The following 10 nitrogen-doped crystals are listed with their gap between filled and empty levels and maximum atomic spin moment, as calculated in VASP 6.6.1 with HSEsol. Geometry relaxation was done separately, with PBEsol.

| crystal | crystal structure | defect | gap between filled and empty levels (eV) | max. spin moment of an atom (μB) |
|---|---|---|---|---|
| MgZnO2 | R-3m | N-doped, +2.4% biaxial strain in the (0001) plane, cell of 28 atoms | 1.6 | 0.488 |
| MgO | rock salt | N-doped, cell of 32 atoms | 0.0 | 0.506 |
| Pt3Se5S | – | N-doped, sheet, cell of 36 atoms | 1.9 | 0.600 |
| GeO2 | Pnnm | N-doped, −1% biaxial strain in the (100) plane, cell of 24 atoms | 2.8 | 0.626 |
| Y3ScO6 | P3m1 | N-doped, cell of 30 atoms | 1.9 | 0.517 |
| SiSn3O8 | Cmmm | N-doped, cell of 24 atoms | 3.0 | 0.626 |
| CsY2AsC | P4mm | N-doped, cell of 30 atoms | 0.2 | 0.073 |
| TiSiO4 | Cmmm | N-doped, cell of 24 atoms | 1.7 | 0.529 |
| MgZnCdO3 | Cm | N-doped, cell of 24 atoms | 1.6 | 0.512 |
| Mg3ZnO4 | R-3m | N-doped, cell of 32 atoms | 0.0 | 0.473 |

In most cases, the larger the maximum atomic spin moment, the larger the gap between filled and empty levels. One exception: N-doped MgO, with maximum atomic spin moment 0.506 μB, has a gap between filled and empty levels of 0.0 eV, while N-doped CsY2AsC, with maximum atomic spin moment 0.073 μB, has 0.2 eV. So N-doped MgO has the larger maximum atomic spin moment but its gap between filled and empty levels is smaller. Similar maximum atomic spin moment, different gap between filled and empty levels: N-doped MgO (0.506 μB, 0.0 eV) and N-doped MgZnCdO3 (0.512 μB, 1.6 eV). The 4 crystals that contain magnesium have a mean gap between filled and empty levels of 0.8 eV, the others one of 1.9 eV.